Results for films with (001) faces: band gap, electron affinity and ionisation energy

Each of the 7 films with (001) faces in the table was calculated with HSE06@PBE in GPAW 26.7.0, and the table gives the resulting band gap, electron affinity and ionisation energy. Structural relaxation was carried out in advance with r2SCAN, and the values were calculated for those structures.

```
crystal,crystal structure,film,band gap (eV),electron affinity (eV),ionisation energy (eV)
SiGeO4(001),P-42_1m,5.6 Å,4.92,4.5,9.40
NaReO4(001),I4_1/a,8.7 Å,5.23,4.0,9.25
MgSe(001),rock salt,10.9 Å,2.93,3.0,5.92
Si3Sn(001),Cmcm,"4.0 Å, H-capped",2.74,2.7,5.42
CsReO4(001),I4_1/amd,11.0 Å,5.88,2.7,8.55
HfO2(001),P4_2/mnm,8.0 Å,4.78,1.7,6.44
SrH2(001),Pnma,10.8 Å,4.03,1.0,5.05
```

Crystals with a higher ionisation energy tend to have a larger band gap as well, though not in every case. A departure from this pattern is seen for SiGeO4(001) and CsReO4(001). Their ionisation energies are 9.40 eV and 8.55 eV, so SiGeO4(001) has the higher ionisation energy, but the band gaps are 4.92 eV and 5.88 eV, so the band gap of SiGeO4(001) is smaller. The 4 crystals that contain oxygen have a mean band gap of 5.20 eV, compared with 3.23 eV for the others.